### Computed net spin moments per atom for crystals of space group P4/mmm

For this sheet I ran HSE06 calculations in VASP on 7 crystals of space group P4/mmm. The table gives the resulting net spin moments per atom. The structures used here had already been relaxed with PBE. I did not calculate the mean atomic mass. It is fixed by the chemical formula alone.

```
crystal    mean atomic mass (u)  net moment per atom (μB)
Mn6Hg2CN                  75.68                     2.262
Mn6Cd2CN                  58.05                     2.189
Mn6Zn2CN                  48.64                     2.025
CaCoO2                    32.75                     0.669
Sr2MnCoO5                 41.01                     0.667
Ba2NbRuO6                 56.46                     0.112
KCoF3                     31.01                     0.000
```

Among these crystals, the net spin moment per atom of Mn6Hg2CN is largest, at 2.262 μB, while that of KCoF3 is smallest, at 0.000 μB. Crystals with a higher mean atomic mass mostly have a larger net spin moment per atom as well. One counterexample is Ba2NbRuO6 compared with CaCoO2. Its mean atomic mass is higher (56.46 u versus 32.75 u), while its net spin moment per atom is smaller (0.112 μB versus 0.669 μB). I find a steady rise in the net spin moment per atom as one element is replaced by the next heavier one in its group: Mn6Zn2CN 2.025 μB, Mn6Cd2CN 2.189 μB, Mn6Hg2CN 2.262 μB.